Below are 9 crystals of four elements with their formation energy and bulk modulus. Each value was computed in MACE 0.3.16 at the MACE-MPA-0+D3(BJ) level.

| crystal | structure | formation energy (eV/atom) | bulk modulus (GPa) |
|---|---|---|---|
| GaIn5As3P3 | Pm | -0.20 | 66 |
| ZnCd3Te2Se2 | Cmm2 | -0.46 | 46 |
| MgZnCd2Se4 | Pm | -0.76 | 49 |
| Cs2HgS2O6 | R-3m | -1.59 | 37 |
| KGdTeSe | R3m | -1.62 | 32 |
| Li4TaNb3O12 | R3 | -2.74 | 112 |
| LuInSi2O7 | C2 | -2.99 | 150 |
| LaYTa2O8 | C2 | -3.47 | 148 |
| Zr2HfTiO8 | C222 | -3.49 | 166 |

Of all entries, GaIn5As3P3 shows the highest formation energy, -0.20 eV/atom. At the other end is Zr2HfTiO8, with -3.49 eV/atom. In most cases, where the formation energy is higher, the bulk modulus is lower. GaIn5As3P3 goes against this. Its formation energy is higher than that of KGdTeSe (-0.20 eV/atom against -1.62 eV/atom). Yet its bulk modulus is higher (66 GPa against 32 GPa).